## Crystals of two elements: minimum direct gaps

The table below covers 7 crystals of two elements. The minimum direct gaps in it were calculated with PBE, using FLEUR. Just so it's clear, the relaxation of the structures was done earlier, with r2SCAN. The mean atomic mass column is just worked out from the formula of each crystal.

```
crystal,structure,minimum direct gap (eV),mean atomic mass (u)
BaH2,fluorite,2.1,46.4
CaCl2,fluorite,4.9,37.0
CaBr2,fluorite,3.9,66.6
Cs2O,R-3m,1.5,93.9
BaH2,P6_3/mmc,2.8,46.4
CaF2,fluorite,7.6,26.0
SiGe,zinc blende,1.7,50.4
```

Now compare mean atomic mass with minimum direct gap: crystals with a higher mean atomic mass mostly have a smaller minimum direct gap. Against the trend, CaBr2 has a higher mean atomic mass than BaH2 (fluorite), 66.6 u against 46.4 u, and a minimum direct gap that is larger, 3.9 eV against 2.1 eV. In the series CaF2 7.6 eV, CaCl2 4.9 eV, CaBr2 3.9 eV, one element is swapped for the next one down its group, and the minimum direct gap decreases at each step. The minimum direct gap spans from 1.5 eV for Cs2O up to 7.6 eV for CaF2.